**Calculated mean nearest-neighbour distance, Debye temperature and formation energy for crystals that contain aluminium**

For this report, 11 crystals that contain aluminium were studied. Their mean nearest-neighbour distance, Debye temperature and formation energy, as calculated with SevenNet-l3i5 in SevenNet, are shown in the table.

```
crystal    structure  mean nearest-neighbour distance (Å)  elastic Debye temperature (K)  formation energy (eV/atom)
AlGa3Au2       Pn-3m                                 2.67                          106.1                       −0.28
TiAlRu2      Heusler                                 2.64                          337.9                       −0.78
Al3SbAs2        C222                                 2.54                          298.2                       −0.36
Al4NiRu         R-3m                                 2.45                          268.2                       −0.41
Hf4Al2CN       P-3m1                                 2.43                          326.0                       −0.92
ScAlGaN3        Imm2                                 2.08                          681.9                       −1.03
Sc5AlN6         P31m                                 2.06                          569.2                       −1.70
Y2ScAl2N5        R3m                                 2.03                          447.1                       −1.30
LaYScAlO6         R3                                 2.03                          547.6                       −3.37
Al3GaPN3          Pm                                 1.96                          600.8                       −0.83
TaNbAl2O8        I-4                                 1.84                          437.9                       −2.75
```

The Debye temperature and the mean nearest-neighbour distance tend to move in opposite directions, so a higher Debye temperature usually comes with a smaller mean nearest-neighbour distance. An exception is ScAlGaN3: its Debye temperature is higher than that of TaNbAl2O8 (681.9 K against 437.9 K), yet its mean nearest-neighbour distance is larger (2.08 Å against 1.84 Å). A mean Debye temperature of 561.5 K is found for the 4 crystals that contain scandium, while the other crystals have a mean of 339.3 K.